For 6 magnesium-doped crystals that contain selenium, we calculate the change in volume per atom, distance to the site's neighbours and gap between filled and empty levels with PBE, running the calculations in VASP, and collect the results in the table below.

| crystal | crystal structure | defect | change in volume (%) | mean distance to neighbours (Å) | gap between filled and empty levels (eV) |
|---|---|---|---|---|---|
| Zn2SeS | P3m1 | Mg-doped, +3% biaxial strain in the (0001) plane, cell of 36 atoms | 0.219 | 2.5371 | 1.41 |
| ZnSe | wurtzite | Mg-doped, cell of 36 atoms | 0.785 | 2.5682 | 1.24 |
| Zn3CdSe4 | P-43m | Mg-doped, cell of 32 atoms | −0.666 | 2.5733 | 1.03 |
| CdSe | wurtzite | Mg-doped, cell of 36 atoms | −0.574 | 2.6083 | 0.64 |
| NaTiCu3Se4 | P-43m | Mg-doped, cell of 36 atoms | −1.208 | 2.5987 | 0.00 |
| Cu2ZnSnSe4 | I-4 | Mg-doped, cell of 32 atoms | 2.235 | 2.5910 | 0.00 |

The largest distance to the site's neighbours belongs to Mg-doped CdSe (2.6083 Å) and the smallest to Mg-doped Zn2SeS (2.5371 Å). The table shows an opposing tendency: a larger gap between filled and empty levels usually goes with a smaller distance to the site's neighbours. The trend does not hold for Mg-doped CdSe and Mg-doped Cu2ZnSnSe4. The gap between filled and empty levels of Mg-doped CdSe (0.64 eV) exceeds that of Mg-doped Cu2ZnSnSe4 (0.00 eV), while the distance to the site's neighbours of Mg-doped CdSe (2.6083 Å) is larger than the 2.5910 Å of Mg-doped Cu2ZnSnSe4.